Below are 15 crystals that contain selenium. Their density and transverse speed of sound come from calculations with PBEsol, run in VASP.

```
crystal      structure  density (g/cm³)  transverse speed of sound (km/s)
Li2HSeCl          Imma             2.20                             1.265
Be5SeS4          I-4m2             2.85                             4.710
CaLi4Se2I2      P4/mmm             3.39                             1.824
MgCdSeS             Cm             4.06                             1.966
RbCeSeO           Pmm2             4.37                             1.560
NbCu3SeS3          R3m             4.67                             2.425
MgCdSe2          P-6m2             4.74                             1.786
Mg2Cd3Se5        I-4m2             4.74                             1.782
LiAsSe2           C2/m             4.87                             1.977
BeSe         rock salt             5.04                             3.789
CdSe          wurtzite             5.62                             1.623
Be2Cd4Te5Se       Pmm2             5.68                             1.825
AlTlSe2         I4/mcm             6.40                             1.617
CdHgTeSe          P3m1             6.86                             1.403
CdPbSe2           R-3m             7.85                             1.774
```

Put the density column next to the transverse speed of sound column and no pattern appears. In this set there is no clear link between them. It helps to look at a subset. Among the crystals, 3 contain lithium. Their mean density is 3.49 g/cm³, against 5.24 g/cm³ for the remaining ones. For the density, the two ends of the range are CdPbSe2 and Li2HSeCl. CdPbSe2 sits at the top with 7.85 g/cm³, and Li2HSeCl sits at the bottom with 2.20 g/cm³.